# Calculated volume per atom and density of crystals that contain niobium

Below are calculated values of the volume per atom and density for 13 crystals that contain niobium. The method is PBEsol, and the program is the unnamed code. Unlike the other columns, the mean atomic mass comes from the formula alone.

```
crystal       structure  volume per atom (Å³)  density (g/cm³)  mean atomic mass (u)
TaNb2N3            C2/m                  10.5             10.8                 68.13
HfTiTa2Nb2C6       P3m1                  11.0             10.6                 70.51
Nb4C3              R-3m                  12.2              7.9                 58.24
KLiTaNbO6            R3                  12.4              5.6                 41.59
Ta3Nb3Fe7           R3m                  13.5             11.5                 93.27
TaNb3Cr8           P3m1                  13.5              9.0                 72.97
TaNb5Co4Cu2      I4/mmm                  13.9             10.0                 84.03
Ba2NbInO6        P4/mmm                  14.2              6.7                 57.84
ZrNb2C         P6_3/mmc                  16.0              7.5                 72.26
TiNbAl2          P4/mmm                  16.1              5.0                 48.68
Ba2NbBiO6          Amm2                  16.7              6.7                 67.25
TiNb2MoS8            Cm                  21.0              3.9                 48.84
Ta2NbPS10          Pmm2                  21.5              4.5                 57.60
```

The density and the mean atomic mass tend to rise together. Where the density is higher, the mean atomic mass is mostly higher too. Compare TaNb2N3 with TaNb3Cr8. The density is higher for TaNb2N3 (10.8 g/cm³) than for TaNb3Cr8 (9.0 g/cm³). Still, the mean atomic mass of TaNb2N3 is lower, at 68.13 u against 72.97 u. The lower density of TaNb3Cr8 comes from the room its atoms take up. The volume per atom is 13.5 Å³, against 10.5 Å³ for TaNb2N3. The heavier atoms of TaNb3Cr8 do not offset this. KLiTaNbO6 is another exception. Its density is higher than that of TiNb2MoS8, at 5.6 g/cm³ against 3.9 g/cm³. Yet its mean atomic mass is lower, at 41.59 u against 48.84 u. TiNb2MoS8 has the heavier atoms, yet it is the less dense of the two. The reason is the volume per atom, 21.0 Å³ for TiNb2MoS8 and 12.4 Å³ for KLiTaNbO6. The extra room more than makes up for the extra mass. The density ranges from 3.9 g/cm³ for TiNb2MoS8 to 11.5 g/cm³ for Ta3Nb3Fe7.